Each row is one of 8 films with (111) faces. The columns give the band gap, ionisation energy and mean nearest-neighbour distance. These are calculated values (r2SCAN, GPAW).

| crystal | crystal structure | film | band gap (eV) | ionisation energy (eV) | mean nearest-neighbour distance (Å) |
|---|---|---|---|---|---|
| Mg2Ge(111) | antifluorite | 14.7 Å | 0.72 | 3.3 | 2.73 |
| Cu2O(111) | Pn-3m | 7.3 Å | 0.75 | 4.9 | 1.84 |
| Mg2Si(111) | antifluorite | 11.0 Å | 0.82 | 3.4 | 2.71 |
| Rb2S(111) | antifluorite | 18.1 Å | 2.24 | 3.0 | 3.36 |
| K2S(111) | antifluorite | 4.3 Å | 2.36 | 3.2 | 3.20 |
| Rb2SnCl6(111) | Fm-3m | 11.7 Å | 3.26 | 7.2 | 2.68 |
| CdF2(111) | fluorite | 9.3 Å | 3.93 | 8.7 | 2.33 |
| CaF2(111) | – | 9 Å, F at the surface | 7.57 | 8.6 | 2.36 |

Compare the ionisation energy and mean nearest-neighbour distance columns. Mostly, where the ionisation energy is higher, the mean nearest-neighbour distance is smaller. The trend is not strict. For CaF2(111) the ionisation energy is 8.6 eV, for Cu2O(111) it is 4.9 eV. So CaF2(111) has the higher ionisation energy. But the mean nearest-neighbour distance of CaF2(111) (2.36 Å) is larger than that of Cu2O(111) (1.84 Å). The ionisation energy is highest for CdF2(111) (8.7 eV) and lowest for Rb2S(111) (3.0 eV).